VASP calculations with PBE supplied the density and volume per atom of the 6 crystals that contain beryllium tabulated below. The column of mean atomic masses is taken from the formulas and not from the calculations.

| crystal | mean atomic mass (u) | density (g/cm³) | volume per atom (Å³) |
|---|---|---|---|
| NaBe5H (Cm) | 9.87 | 1.272 | 12.9 |
| EuBe4 (Pm-3m) | 37.60 | 4.548 | 13.7 |
| Be3Se2S (I4/mmm) | 36.17 | 3.058 | 19.6 |
| Zn3BeSe4 (I-42m) | 65.13 | 4.938 | 21.9 |
| ZnBe2Te2Se (P-4m2) | 69.60 | 4.462 | 25.9 |
| BeCd3Te4 (Pmn2_1) | 107.08 | 5.515 | 32.2 |

In this set the density is highest for BeCd3Te4 (5.515 g/cm³) and lowest for NaBe5H (1.272 g/cm³). A higher density goes, on the whole, with a higher mean atomic mass. EuBe4 runs against this tendency: its density of 4.548 g/cm³ is higher than that of ZnBe2Te2Se (4.462 g/cm³), yet its mean atomic mass, 37.60 u, is lower than the 69.60 u of ZnBe2Te2Se. Density is the mean atomic mass divided by the volume per atom. With the mass in u and the volume in Å³, multiplying by 1.6605 gives g/cm³.